The table below lists volume per atom, density of states near the Fermi level and density for 10 crystals of space group C2/m. All values were calculated with rev-vdW-DF2 in CP2K 2026.2.

| crystal | volume per atom (Å³) | DOS within 0.2 eV of the Fermi level (states/eV per atom) | density (g/cm³) |
|---|---|---|---|
| Li4Mg | 20.503 | 0.483 | 0.8 |
| PtMoS4 | 18.576 | 0.532 | 6.2 |
| TiSeS | 20.511 | 0.190 | 4.3 |
| LiO8 | 10.351 | 0.359 | 2.4 |
| Ta2SnS6 | 20.460 | 0.267 | 6.1 |
| TaPtSe2S2 | 21.790 | 0.534 | 7.6 |
| NbPtSe2S2 | 21.651 | 0.582 | 6.5 |
| NbSnS4 | 21.787 | 0.388 | 4.3 |
| PtMoTe4 | 26.958 | 0.542 | 8.2 |
| PtReS4 | 18.360 | 0.510 | 7.7 |

The density of states near the Fermi level is highest for NbPtSe2S2 (0.582 states/eV per atom) and lowest for TiSeS (0.190 states/eV per atom). As a general tendency, the density of states near the Fermi level is higher in crystals whose density is higher. Compare Ta2SnS6 and Li4Mg: the density is higher for Ta2SnS6 (6.1 g/cm³ against 0.8 g/cm³), while the density of states near the Fermi level of Ta2SnS6 is lower (0.267 states/eV per atom against 0.483 states/eV per atom). The 5 crystals that contain platinum have a mean density of states near the Fermi level of 0.540 states/eV per atom, compared with 0.337 states/eV per atom for the rest.